The following table contains calculated values of the degree of spin polarisation near the Fermi level, density of states near the Fermi level and maximum atomic spin moment for 9 crystals of three elements. The calculations were performed in GPAW with PBE. The calculations were performed on structures that had been relaxed beforehand with PBEsol. The mean atomic mass is not a calculated result. It follows directly from the chemical formula.

```
crystal            mean atomic mass (u)  degree of spin polarisation (%)  DOS within 0.2 eV of the Fermi level (states/eV per atom)  max. spin moment of an atom (μB)
PdRuSi (P-62m)                     78.5                                3                                                        1.0                             0.077
HfRuN2 (P4/mmm)                    76.9                               31                                                        0.7                             0.379
ScVCu2 (P4/mmm)                    55.7                               16                                                        1.0                             1.199
Co5NiRu2 (P4/mmm)                  69.4                               28                                                        1.3                             1.647
GaCo3Cu4 (P3m1)                    62.6                               43                                                        0.6                             1.659
Co2NiPd (Cmmm)                     70.7                               74                                                        1.1                             1.789
CoPb3S4 (Cmmm)                    101.1                               73                                                        0.5                             2.102
Fe2RuPb (Heusler)                 105.0                               50                                                        1.2                             2.244
RbMnTe2 (I-4m2)                    98.9                              100                                                        0.4                             3.681
```

A tendency is apparent: where the maximum atomic spin moment is larger, the degree of spin polarisation near the Fermi level is usually higher as well. The tendency is not followed by Fe2RuPb and Co2NiPd. Here Fe2RuPb has the larger maximum atomic spin moment, 2.244 μB compared with 1.789 μB, while its degree of spin polarisation near the Fermi level of 50 % is lower than the value of 74 % for Co2NiPd.